# Crystals of space group P-3m1, calculated formation energy, density and volume per atom

The table lists the formation energy, density and volume per atom of 10 crystals of space group P-3m1, calculated with PBE in VASP 6.6.1. Unlike the other columns, the mean atomic mass is obtained directly from the formula and not from the calculations. Calculations of this kind do not establish whether all of these crystals can be synthesized, and some of them exist only hypothetically.

\begin{tabular}{lrrrr}
\hline
crystal & formation energy (eV/atom) & mean atomic mass (u) & density (g/cm³) & volume per atom (Å³) \\
\hline
Al2GaH9 & 0.1104 & 11.06 & 1.8 & 10.3 \\
NaTi2O3 & -2.4488 & 27.79 & 4.4 & 10.5 \\
HfTaVC3 & -0.6901 & 74.40 & 11.3 & 10.9 \\
Hf2TiN3 & -1.7330 & 74.48 & 11.2 & 11.0 \\
Ta2NbCo9 & -0.2158 & 82.10 & 11.4 & 12.0 \\
K3NaCr2O8 & -2.0331 & 26.59 & 2.6 & 16.7 \\
WMoSb2 & 0.4478 & 130.83 & 10.0 & 21.7 \\
Sn2PbS3 & -0.4464 & 90.13 & 5.8 & 25.7 \\
Cs2TiWBr6 & -1.0788 & 97.70 & 5.0 & 32.6 \\
Ba2ZrHfTe6 & -1.1545 & 131.00 & 6.2 & 35.0 \\
\hline
\end{tabular}

The mean atomic mass and the volume per atom tend to increase together across the table. Contrary to this tendency, the volume per atom of HfTaVC3 (10.9 Å³) is smaller than that of K3NaCr2O8 (16.7 Å³), even though the mean atomic mass of HfTaVC3 (74.40 u) is higher than that of K3NaCr2O8 (26.59 u). WMoSb2 and Ba2ZrHfTe6 differ little in mean atomic mass, 130.83 u compared with 131.00 u, but considerably in volume per atom, 21.7 Å³ compared with 35.0 Å³. The largest and smallest values of the volume per atom are those of Ba2ZrHfTe6 (35.0 Å³) and Al2GaH9 (10.3 Å³).